Let's start with the table. It has 7 films with (001) faces that contain oxygen, and the density of states near the Fermi level, surface energy and mean nearest-neighbour distance for each come from calculations with PBEsol in GPAW.

| crystal | crystal structure | film | DOS within 0.2 eV of the Fermi level (states/eV per atom) | surface energy (J/m²) | mean nearest-neighbour distance (Å) |
|---|---|---|---|---|---|
| IrO2(001) | rutile | 4.7 Å | 1.05 | 2.9 | 1.895 |
| NiO(001) | rock salt | 6.1 Å | 0.85 | 0.7 | 2.008 |
| Ba2IrO4(001) | I4/mmm | 13.2 Å | 0.52 | 0.4 | 2.211 |
| VO2(001) | rutile | 5.6 Å | 0.50 | 1.2 | 1.776 |
| RuO2(001) | Pa-3 | 9.6 Å | 0.47 | 1.8 | 1.916 |
| TiWO4(001) | P2_1/c | 7.4 Å | 0.41 | 1.4 | 1.888 |
| CdO(001) | rock salt | 21.2 Å | 0.22 | 0.7 | 2.340 |

For mean nearest-neighbour distance and density of states near the Fermi level, there's no clear pattern across the table.